Maximum atomic spin moment and density of states near the Fermi level of manganese-doped crystals that contain silicon

The table lists the maximum atomic spin moment and density of states near the Fermi level of 9 manganese-doped crystals that contain silicon, all calculated with r2SCAN in the unnamed plane-wave code. Before these calculations, the structures were relaxed with PBE, which is not the method used for the values themselves.

| crystal | crystal structure | defect | max. spin moment of an atom (μB) | DOS within 0.4 eV of the Fermi level (states/eV per atom) |
|---|---|---|---|---|
| TiSi | Cmmm | Mn-doped, cell of 32 atoms | 3.097 | 0.57 |
| TiNbSiGe | Cm | Mn-doped, cell of 32 atoms | 3.310 | 0.45 |
| TiVSi4 | Amm2 | Mn-doped, cell of 36 atoms | 2.632 | 0.39 |
| V3Co2NiSi3 | P3m1 | Mn-doped, cell of 36 atoms | 0.737 | 0.37 |
| Zr2HfTiSi4 | Pm | Mn-doped, cell of 32 atoms | 3.469 | 0.34 |
| CoNiSi3Ge | R3m | Mn-doped, cell of 24 atoms | 1.747 | 0.30 |
| CoPtSi2 | Pmc2_1 | Mn-doped, cell of 32 atoms | 1.590 | 0.25 |
| Pt3IrSi4 | Pm | Mn-doped, cell of 32 atoms | 1.744 | 0.22 |
| SiGe6C | P3m1 | Mn-doped, cell of 32 atoms | 3.494 | 0.13 |

The highest density of states near the Fermi level belongs to Mn-doped TiSi (0.57 states/eV per atom) and the lowest to Mn-doped SiGe6C (0.13 states/eV per atom). In this table, the density of states near the Fermi level and the maximum atomic spin moment show no clear relation to each other.